# Crystals of space group Cmcm: net spin moment per atom and mean nearest-neighbour distance

For 7 crystals of space group Cmcm the table gives net spin moment per atom and mean nearest-neighbour distance. The numbers were calculated with PBE, run in VASP 6.6.1.

| crystal | net moment per atom (μB) | mean nearest-neighbour distance (Å) |
|---|---|---|
| Fe2OF3 | 1.500 | 2.0023 |
| Na2FeO4 | 0.286 | 1.8646 |
| MnB | 0.875 | 1.9875 |
| Co4Pd | 1.426 | 2.4466 |
| NdGa | 1.835 | 2.9108 |
| Fe2Ni | 1.903 | 2.4852 |
| SrCoSO | 0.730 | 2.2172 |

- Looking at net spin moment per atom, the range runs from 0.286 μB for Na2FeO4 up to 1.903 μB for Fe2Ni.
- On the whole, the crystals with a larger net spin moment per atom are also the ones with a larger mean nearest-neighbour distance.
- Fe2OF3 breaks this: its net spin moment per atom is larger than that of Co4Pd, 1.500 μB against 1.426 μB, yet its mean nearest-neighbour distance is smaller, 2.0023 Å against 2.4466 Å.
- The 3 crystals that contain oxygen have a mean net spin moment per atom of 0.839 μB. For the others it is 1.510 μB.